## Minimum direct gap and effective electron mass of crystals that contain niobium

For 10 crystals that contain niobium, minimum direct gap and effective electron mass were calculated with mBJ, using VASP. Atomic positions and cells were first relaxed with r2SCAN.

```
crystal                    minimum direct gap (eV)  electron mass (mₑ)
NaCaHfNbO6 (F-43m)                             3.6                0.67
LiNbO3 (R-3c)                                  3.4                0.71
YNbO4 (Cmmm)                                   3.3                1.03
LaNbO4 (Cmmm)                                  3.3                1.12
LuNbO4 (Cmmm)                                  3.2                1.07
ScNbO4 (Cmmm)                                  3.1                0.96
NbInO4 (Cmmm)                                  3.1                0.99
NbPb2BiO6 (Amm2)                               2.6                0.76
LiNbO2 (P6_3/mmc)                              1.9                1.87
AgNbO3 (cubic perovskite)                      1.7                0.50
```

The largest minimum direct gap belongs to NaCaHfNbO6 (3.6 eV), the smallest to AgNbO3 (1.7 eV). The minimum direct gap does not follow the effective electron mass in any clear way here.